### Table of crystals of space group P4/mmm with their density and volume per atom

For 9 crystals of space group P4/mmm, the table gives density and volume per atom. Everything in it was computed with r2SCAN in the unnamed plane-wave code. Mean atomic mass is just worked out from the formula, so it isn't a computed result like the other columns.

```
crystal  density (g/cm³)  volume per atom (Å³)  mean atomic mass (u)
Ta4O              15.935                 15.42                147.96
FePtH             13.446                 10.37                 83.98
FeNi               8.512                 11.17                 57.27
Al3Au              7.100                 16.25                 69.48
HgS3               6.689                 18.42                 74.19
La2AsN             6.153                 24.74                 91.69
NaScTe2            4.897                 27.39                 80.79
Ca2TeSe            4.044                 29.44                 71.68
BaCaS2             3.490                 28.73                 60.38
```

The volume per atom ranges from 10.37 Å³ for FePtH up to 29.44 Å³ for Ca2TeSe. There is a general tendency for the density to be lower where the volume per atom is larger, with some exceptions. Ta4O doesn't fit that tendency. Its volume per atom is larger than that of FePtH (15.42 Å³ against 10.37 Å³), yet its density is higher (15.935 g/cm³ against 13.446 g/cm³). For Ta4O the volume per atom is larger than for FePtH, but the mean atomic mass is higher as well (147.96 u against 83.98 u). Density is the ratio of the two, and here the mass wins, so Ta4O ends up denser.